# Exercise: layer spacing, mean nearest-neighbour distance and net spin moment per atom for a set of sheets that contain vanadium

Here 8 sheets that contain vanadium are set out with their layer spacing, mean nearest-neighbour distance and net spin moment per atom. None of these figures is measured: each was computed with PBE+D3(BJ) in GPAW.

| crystal | form | layer spacing (Å) | mean nearest-neighbour distance (Å) | net moment per atom (μB) |
|---|---|---|---|---|
| V2AsPS6 | 2 layers | 6.0970 | 2.2342 | 0.4 |
| VTeSe | parallel, Se over a hollow | 6.4202 | 2.5527 | 0.3 |
| VS2 | parallel, S over V | 5.7946 | 2.3490 | 0.3 |
| VAsBr | turned 180°, As over a hollow | 6.1738 | 2.5099 | 0.2 |
| VTe2 | 2 layers | 6.4858 | 2.6743 | 0.2 |
| VSe2 | 3 layers | 5.9975 | 2.4725 | 0.1 |
| VPBr | 4 layers | 5.8803 | 2.4210 | 0.1 |
| VAlSe4 | 2 layers | 5.9173 | 2.4639 | 0.0 |

Crystals with a larger mean nearest-neighbour distance tend, on the whole, to have a larger layer spacing as well. Compare VPBr with V2AsPS6. The mean nearest-neighbour distance of VPBr is larger (2.4210 Å against 2.2342 Å), while its layer spacing is smaller (5.8803 Å against 6.0970 Å). The mean nearest-neighbour distance is largest for VTe2 (2.6743 Å) and smallest for V2AsPS6 (2.2342 Å).